Calculated formation energy, volume per atom and density of crystals that contain tantalum

This section collects formation energy, volume per atom and density for 14 crystals that contain tantalum. The values are results of PBEsol calculations carried out with GPAW. The mean atomic mass requires no calculation of the crystal. It is obtained from the formula alone.

| crystal | formation energy (eV/atom) | volume per atom (Å³) | density (g/cm³) | mean atomic mass (u) |
|---|---|---|---|---|
| TaAlO4 (P-4m2) | -2.78 | 9.78 | 7.699 | 45.32 |
| TiTaNb2C4 (I-4m2) | -0.75 | 10.74 | 8.946 | 57.83 |
| Ta5AlC6 (P-3m1) | -0.51 | 10.78 | 12.883 | 83.65 |
| ZrTa2C3 (C2/m) | -0.79 | 11.46 | 11.811 | 81.53 |
| Hf4TaNb2C7 (Cm) | -0.88 | 11.67 | 11.840 | 83.20 |
| YScTaNbO8 (P2) | -3.23 | 11.91 | 6.224 | 44.64 |
| Ta3C2 (P6_3/mmc) | -0.38 | 13.08 | 14.393 | 113.37 |
| Sr2TaBiO6 (P2_1/c) | -2.49 | 14.72 | 7.456 | 66.12 |
| TaNb2Al7Co2 (Cm) | -0.24 | 14.79 | 6.303 | 56.13 |
| TaIr2W (P4/mmm) | -0.43 | 15.15 | 20.530 | 187.31 |
| TaNbMo2 (P2/m) | -0.09 | 16.31 | 11.852 | 116.44 |
| Ta3Nb3Al2 (R32) | -0.15 | 17.07 | 10.648 | 109.44 |
| TaAs (rock salt) | -0.02 | 17.70 | 12.000 | 127.94 |
| Ta3SbS10 (P4mm) | -0.29 | 37.44 | 3.121 | 70.37 |

- The volume per atom and the formation energy tend to rise together: a larger volume per atom usually comes with a higher formation energy.
- An exception is found in YScTaNbO8 and TiTaNb2C4. The volume per atom is 11.91 Å³ for YScTaNbO8 and 10.74 Å³ for TiTaNb2C4, so YScTaNbO8 has the larger volume per atom, while its formation energy, -3.23 eV/atom, is lower than that of TiTaNb2C4, -0.75 eV/atom.
- Sr2TaBiO6 and TaNb2Al7Co2 have nearly the same volume per atom (14.72 Å³ and 14.79 Å³), but their formation energy differs clearly: -2.49 eV/atom against -0.24 eV/atom.